### Crystals that contain barium compared by elastic constant C12 and minimum optical phonon frequency

Listed here are 13 crystals that contain barium together with their elastic constant C12 and minimum optical phonon frequency, each obtained from a SevenNet-0 calculation in SevenNet.

```
crystal,C12 (GPa),min. optical phonon at Γ (cm⁻¹)
Ba2TaAlO6 (P4/mmm),100.70,92
Ba2TiTaO6 (P4/mmm),104.45,89
BaZrO2 (R3m),101.65,61
Ba2IN (R-3m),27.36,53
Ba2CuS3 (P-6),36.98,47
Ba4TlCdSn2 (R-3m),15.65,12
BaZrS3 (P6_3/mmc),35.92,-54
Ba3Y2O5F2 (I4/mmm),70.19,-54
Ba2TlReO6 (Fm-3m),27.09,-154
BaSr2Ti3O9 (P-3m1),98.51,-161
Ba4PbO5 (I4/mmm),48.05,-206
BaZrAl2O6 (P4/mmm),179.50,-244
BaFeCO2 (P4/mmm),115.59,-253
```

Whatever the elastic constant C12, the minimum optical phonon frequency varies without any evident dependence on it in this set. The highest minimum optical phonon frequency in the set belongs to Ba2TaAlO6 (92 cm⁻¹), and the lowest belongs to BaFeCO2 (-253 cm⁻¹). With an elastic constant C12 of 27.36 GPa for Ba2IN and 27.09 GPa for Ba2TlReO6, the two are close in this respect, whereas the minimum optical phonon frequency is 53 cm⁻¹ for Ba2IN and -154 cm⁻¹ for Ba2TlReO6. The negative frequencies in the table should be read as imaginary ones. They show that the structure, in the form considered here, is not stable.